## Results on electron affinity and band gap for films with (11-20) faces

For 12 films with (11-20) faces, the electron affinity and band gap have been calculated with PBE, using VASP. The results are collected in the table below. All calculations start from structures that had previously been relaxed with PBEsol.

| crystal | crystal structure | film | electron affinity (eV) | band gap (eV) |
|---|---|---|---|---|
| In2SbP(11-20) | R3m | 6.6 Å | 4.52 | 0.3 |
| CdPbTe2(11-20) | R-3m | 8.8 Å | 4.14 | 0.5 |
| AlBP2(11-20) | P3m1 | 10.5 Å | 4.10 | 0.7 |
| CdPbTeSe(11-20) | R3m | 8.5 Å | 3.86 | 0.9 |
| AlInAsP(11-20) | R3m | 16.3 Å | 4.07 | 0.9 |
| AlB2Sb2As(11-20) | P3m1 | 3.8 Å | 4.04 | 1.0 |
| ZnSiN2(11-20) | P3m1 | 7.6 Å | 4.06 | 1.1 |
| Al5Ga3B2N10(11-20) | – | 8 Å, B at the surface | 3.06 | 2.2 |
| ZnCdTeSe(11-20) | P3m1 | 4.3 Å | 3.31 | 2.4 |
| LiCuBrCl(11-20) | P3m1 | 5.8 Å | 2.76 | 2.5 |
| Al2O3(11-20) | R-3c | 7.2 Å | 3.67 | 3.2 |
| NaNbO3(11-20) | R3c | 5.5 Å | 2.41 | 3.3 |

- At the upper end of the range, NaNbO3(11-20) reaches a band gap of 3.3 eV. At the lower end stands In2SbP(11-20), with 0.3 eV.
- A larger band gap is, for the most part, accompanied by a smaller electron affinity.
- This does not hold for ZnSiN2(11-20) and CdPbTeSe(11-20). The band gap is 1.1 eV for ZnSiN2(11-20) and 0.9 eV for CdPbTeSe(11-20), while the electron affinity is 4.06 eV and 3.86 eV, so the electron affinity of ZnSiN2(11-20) is larger.